The following table gives the band gaps of 10 crystals that contain germanium. The values are results of RPBE calculations carried out in GPAW. Structural relaxation preceded these calculations and was done with PBEsol. Mean atomic masses were obtained from the formulae rather than computed.

```
crystal            mean atomic mass (u)  band gap (eV)
SiGeO4 (C222_1)                      27          4.581
SiGeSn2O8 (I-4)                      39          1.752
Si3Ge (R3m)                          39          0.650
GeSn2N4 (P2_1/m)                     52          0.635
Si5Ge2Sn (R3m)                       51          0.203
Fe3GeC (Pm-3m)                       50          0.000
Mn3Ge (Pm-3n)                        59          0.000
Pd3Pt3Si2Ge (P-6)                   115          0.000
Ni3Pd3Si2Ge (P-6)                    69          0.000
NbW2Ge6 (C222)                      100          0.000
```

On the whole, the mean atomic mass is lower where the band gap is larger. The tendency fails for GeSn2N4 relative to Fe3GeC: the band gap is larger for GeSn2N4 (0.635 eV, as against 0.000 eV), whereas the mean atomic mass is higher (52 u, as against 50 u).